In SevenNet 0.13.0, with SevenNet-l3i5, the density, formation energy and minimum optical phonon frequency were calculated for 10 crystals that contain aluminium, and the table reports the results.

```
crystal              density (g/cm³)  formation energy (eV/atom)  min. optical phonon at Γ (cm⁻¹)
Ti2Al3 (R-3m)                  3.480                      -0.130                               50
Al4GaAs5 (R3m)                 3.877                      -0.475                               46
GaAlN2 (Pmn2_1)                4.636                      -0.975                              157
NbAlO4 (I4_1/a)                5.079                      -2.659                              158
Al2PbC2 (P-3m1)                6.404                       0.366                             -205
ScTa2AlO8 (P2)                 6.968                      -3.034                              101
AlCu2Ag (P3m1)                 7.720                      -0.081                               30
Al4Co2NiIr (Pmm2)              7.993                      -0.736                               76
AlRuBi2O6 (R-3)                8.975                      -1.477                               79
Ta3Al3C5 (P6_3/mmc)            9.141                      -0.360                             -141
```

Where the formation energy is higher, the minimum optical phonon frequency is usually lower. The tendency does not hold for Ti2Al3 and Al4GaAs5. Of the two, Ti2Al3 has the higher formation energy (-0.130 eV/atom against -0.475 eV/atom), while its minimum optical phonon frequency is higher: 50 cm⁻¹ against 46 cm⁻¹. Averaged over the 3 crystals that contain oxygen, the minimum optical phonon frequency comes to 113 cm⁻¹. For the others the mean is 2 cm⁻¹. The highest minimum optical phonon frequency in the table belongs to NbAlO4 (158 cm⁻¹), the lowest to Al2PbC2 (-205 cm⁻¹).

For reading the table: a negative phonon frequency represents an imaginary one. The presence of such a frequency means the structure is not stable in this form.